### Shear modulus and elastic constant C12 calculated for crystals that contain sodium

The following table contains calculated values of shear modulus and elastic constant C12 for 10 crystals that contain sodium. The calculations were carried out in GPAW with PBEsol. The mean atomic mass in the table is not a result of the calculations. It follows directly from the formula.

```
crystal            structure  shear modulus (GPa)  mean atomic mass (u)  C12 (GPa)
Na2CdSnTe4             I-42m                    7                    98         26
NaLi5Bi2                P3m1                   18                    59         14
NaCuSe                P4/nmm                   22                    55         17
NaPbI3      cubic perovskite                    6                   122          4
NaLiAg2Se2              P4mm                   15                    67         21
NaSnN                 P6_3mc                   34                    52         38
Na6SeS2               I4/mmm                   17                    31         18
NaC                 I4_1/acd                   16                    18         28
NaGaSe2               I4/mcm                   15                    63         30
Na2Tl                 P6/mmm                    7                    83         12
```

The shear modulus ranges from 6 GPa for NaPbI3 to 34 GPa for NaSnN. When the crystals are compared in pairs, the one with the higher shear modulus usually has the lower mean atomic mass. An exception to this tendency is formed by NaCuSe and NaC. The shear modulus of NaCuSe is higher (22 GPa against 16 GPa), yet its mean atomic mass (55 u) is higher than that of NaC (18 u).